# Calculated band gaps for crystals that contain magnesium

I calculated the band gaps of 12 crystals that contain magnesium with B3LYP, using VASP 6.6.1, and the values are collected in the table below. Before these calculations I had relaxed the crystal structures with PBE. Unlike the other columns, the mean atomic mass needs no calculation. The formula determines it.

```
crystal    structure  mean atomic mass (u)  band gap (eV)
MgCdSeS         P3m1                 61.94            2.6
Mg4Te3Se          Cm                 69.87            3.3
MgZn4S5        I-4m2                 44.61            3.7
MgZnBr4         Cmmm                 68.22            3.7
Mg2GeSnO6         R3                 33.59            4.2
MgZnW2O8          P2                 48.78            4.7
Mg2SO         P4/mmm                 24.17            4.8
MgZnCl4         Cmmm                 38.58            5.1
Mg4SO3         Pm-3m                 22.16            5.6
MgHfO3          C2/m                 50.16            5.8
MgZnF4          Cmmm                 27.61            7.4
LiMgAlF6       P-31c                 19.14           10.2
```

Of all the crystals here, LiMgAlF6 has the largest band gap, 10.2 eV, and MgCdSeS the smallest band gap, 2.6 eV. I see a general trend: a larger band gap usually comes with a lower mean atomic mass.

Compare MgHfO3 with Mg2GeSnO6. The band gap of MgHfO3 is 5.8 eV, that of Mg2GeSnO6 4.2 eV, but the mean atomic mass of MgHfO3, 50.16 u, is higher than that of Mg2GeSnO6, 33.59 u. In MgZnF4 7.4 eV, MgZnCl4 5.1 eV, MgZnBr4 3.7 eV, each step down the group gives a smaller value of band gap.